Notes on crystals of four elements: minimum direct gaps

The table below covers 7 crystals of four elements. Its columns give the minimum direct gaps. None of these values was measured. They come from PBEsol calculations in FLEUR. The crystal structures were relaxed beforehand with a different method, r2SCAN. No calculation is behind the mean atomic mass. You can read it off the formula.

| crystal | structure | mean atomic mass (u) | minimum direct gap (eV) |
|---|---|---|---|
| LaScBr4Cl2 | Pm | 71.80 | 2.4 |
| ScAlInN3 | Imm2 | 38.13 | 2.0 |
| Ga3SbAsP | Imm2 | 72.80 | 0.2 |
| YSc6InN8 | C2/m | 36.59 | 0.4 |
| Li2AgSbBr6 | Fm-3m | 72.29 | 1.9 |
| Y4Zr3HfO14 | R-3m | 46.90 | 2.9 |
| YAlInN3 | Imm2 | 45.45 | 1.3 |

Sort the crystals by the minimum direct gap, and the mean atomic mass shows no clear pattern. Y4Zr3HfO14 has the largest minimum direct gap in the table, at 2.9 eV. Ga3SbAsP has the smallest minimum direct gap, at 0.2 eV.